Calculated band gap on the k-point mesh and maximum atomic spin moment of crystals that contain oxygen

Using VASP at the r2SCAN level, the band gap on the k-point mesh and maximum atomic spin moment were computed for 10 crystals that contain oxygen, and the table below reports them. Before these calculations, the crystal structures had been relaxed with a different method, PBE+U. Zero stands for any gap under 0.1 eV. No calculation is needed for the mean atomic mass, since it follows from the formula alone.

| crystal | structure | gap on the k-point mesh (eV) | mean atomic mass (u) | max. spin moment of an atom (μB) |
|---|---|---|---|---|
| VMn6AgO12 | R-3 | 0.00 | 34.0 | 3.82 |
| Ba3Nb2CoO9 | C2/m | 0.00 | 53.4 | 2.70 |
| VMnCrO4 | C2/c | 0.56 | 31.7 | 4.45 |
| Rb2Mn2O3 | I2_13 | 0.65 | 47.0 | 4.28 |
| VCoO2F4 | P3_1 | 1.19 | 27.2 | 2.93 |
| Li2MnGaO4 | C2 | 1.25 | 25.3 | 3.72 |
| V3In2O8 | P4bm | 1.31 | 39.3 | 0.97 |
| Li4AlCo3O8 | R-3m | 1.94 | 22.5 | 0.00 |
| Ni3As4O6F6 | I-43m | 2.38 | 36.1 | 1.75 |
| K2V2O5F2 | C2/c | 3.21 | 27.1 | 0.00 |

For the 3 entries that contain fluorine, the band gap on the k-point mesh averages 2.26 eV, compared with 0.82 eV for all other entries. Across the table, crystals with a larger maximum atomic spin moment mostly have a smaller band gap on the k-point mesh, although the link is not strict. Not every pair fits the tendency. The maximum atomic spin moment of Rb2Mn2O3 (4.28 μB) is larger than that of Ba3Nb2CoO9 (2.70 μB), but the band gap on the k-point mesh of Rb2Mn2O3, 0.65 eV, is larger than the 0.00 eV found for Ba3Nb2CoO9.